Density, basal-plane product of resistivity and mean free path and c-axis Drude plasma energy for a set of crystals of space group R-3m

The values of density, basal-plane product of resistivity and mean free path and c-axis Drude plasma energy below were calculated, not measured. They cover 12 crystals of space group R-3m and were obtained with PBE in VASP.

| crystal | density (g/cm³) | basal-plane product of resistivity and mean free path (×10⁻¹⁶ Ω m²) | c-axis Drude plasma energy (eV) |
|---|---|---|---|
| Ca2N | 2.2 | 22.5 | 0.941 |
| Li3Ga2 | 3.5 | 14.2 | 5.059 |
| Li3In2 | 4.3 | 15.0 | 4.504 |
| Ti5Co | 5.2 | 12.4 | 3.488 |
| Ni3O2 | 6.0 | 13.2 | 2.482 |
| Zn3In2 | 6.5 | 10.3 | 7.116 |
| Ga2Ag | 7.5 | 7.8 | 8.024 |
| HfNbGe2 | 9.1 | 14.2 | 3.486 |
| TaNbGe2 | 9.6 | 10.5 | 4.511 |
| HfTaC2 | 13.5 | 10.4 | 6.415 |
| NiPt | 15.5 | 5.2 | 5.560 |
| IrMo | 15.9 | 4.9 | 7.245 |

As a tendency, a larger basal-plane product of resistivity and mean free path goes with a lower c-axis Drude plasma energy. One exception involves Li3In2 and Ni3O2. Of the two, Li3In2 has the larger basal-plane product of resistivity and mean free path, 15.0 ×10⁻¹⁶ Ω m² to 13.2 ×10⁻¹⁶ Ω m². Its c-axis Drude plasma energy, at 4.504 eV, is higher than the 2.482 eV of Ni3O2. Li3Ga2 and Ti5Co are another exception. Li3Ga2 has the larger basal-plane product of resistivity and mean free path, at 14.2 ×10⁻¹⁶ Ω m² against 12.4 ×10⁻¹⁶ Ω m². Yet its c-axis Drude plasma energy is higher, at 5.059 eV against 3.488 eV. Of all entries, Ca2N has the largest basal-plane product of resistivity and mean free path (22.5 ×10⁻¹⁶ Ω m²). IrMo has the smallest (4.9 ×10⁻¹⁶ Ω m²). PBE usually gives volumes slightly larger than measured. Densities are therefore slightly too low.